### Mean nearest-neighbour distance, formation energy and density across crystals that contain tungsten

For this table we took 14 crystals that contain tungsten and ran r2SCAN calculations in the unnamed code to get their mean nearest-neighbour distance, formation energy and density. Mean atomic mass was taken straight from the formula rather than from the calculations.

```json
[
  {"crystal": "HfWO4 (P-42_1m)", "mean nearest-neighbour distance (Å)": 1.9810, "formation energy (eV/atom)": -2.746, "mean atomic mass (u)": 71, "density (g/cm³)": 9.922},
  {"crystal": "ZrW3O8 (P1)", "mean nearest-neighbour distance (Å)": 2.0267, "formation energy (eV/atom)": -2.204, "mean atomic mass (u)": 64, "density (g/cm³)": 10.103},
  {"crystal": "CrW3O12 (Pmm2)", "mean nearest-neighbour distance (Å)": 1.7651, "formation energy (eV/atom)": -2.076, "mean atomic mass (u)": 50, "density (g/cm³)": 6.086},
  {"crystal": "WSnO5 (Pm)", "mean nearest-neighbour distance (Å)": 1.8842, "formation energy (eV/atom)": -1.943, "mean atomic mass (u)": 55, "density (g/cm³)": 6.718},
  {"crystal": "IrWO5 (Amm2)", "mean nearest-neighbour distance (Å)": 1.8858, "formation energy (eV/atom)": -1.503, "mean atomic mass (u)": 65, "density (g/cm³)": 8.324},
  {"crystal": "ZrTiW2N4 (I-4m2)", "mean nearest-neighbour distance (Å)": 2.1494, "formation energy (eV/atom)": -0.870, "mean atomic mass (u)": 70, "density (g/cm³)": 11.207},
  {"crystal": "Ti2WSi2 (P4/mbm)", "mean nearest-neighbour distance (Å)": 2.4665, "formation energy (eV/atom)": -0.706, "mean atomic mass (u)": 67, "density (g/cm³)": 7.604},
  {"crystal": "NbW2Si6 (Fmmm)", "mean nearest-neighbour distance (Å)": 2.6202, "formation energy (eV/atom)": -0.353, "mean atomic mass (u)": 70, "density (g/cm³)": 8.421},
  {"crystal": "HfTiW2Si4 (Pm)", "mean nearest-neighbour distance (Å)": 2.5144, "formation energy (eV/atom)": -0.346, "mean atomic mass (u)": 88, "density (g/cm³)": 9.794},
  {"crystal": "IrW (Pmma)", "mean nearest-neighbour distance (Å)": 2.7208, "formation energy (eV/atom)": -0.298, "mean atomic mass (u)": 188, "density (g/cm³)": 20.992},
  {"crystal": "WMoSi3Ge (Amm2)", "mean nearest-neighbour distance (Å)": 2.6008, "formation energy (eV/atom)": -0.272, "mean atomic mass (u)": 73, "density (g/cm³)": 8.762},
  {"crystal": "TaWC2 (P4/mmm)", "mean nearest-neighbour distance (Å)": 2.2058, "formation energy (eV/atom)": -0.243, "mean atomic mass (u)": 97, "density (g/cm³)": 15.040},
  {"crystal": "Nb4W3 (R-3m)", "mean nearest-neighbour distance (Å)": 2.7423, "formation energy (eV/atom)": 0.368, "mean atomic mass (u)": 132, "density (g/cm³)": 12.460},
  {"crystal": "Au3W5 (Im-3m)", "mean nearest-neighbour distance (Å)": 2.7695, "formation energy (eV/atom)": 0.708, "mean atomic mass (u)": 189, "density (g/cm³)": 19.168}
]
```

The largest mean nearest-neighbour distance in the table belonged to Au3W5 (2.7695 Å), and the smallest mean nearest-neighbour distance belonged to CrW3O12 (1.7651 Å). On the whole, mean nearest-neighbour distance and formation energy moved together here. Where the mean nearest-neighbour distance was larger, the formation energy was mostly higher. One exception was NbW2Si6 against TaWC2. NbW2Si6 had the larger mean nearest-neighbour distance (2.6202 Å against 2.2058 Å), yet its formation energy was lower, -0.353 eV/atom against -0.243 eV/atom.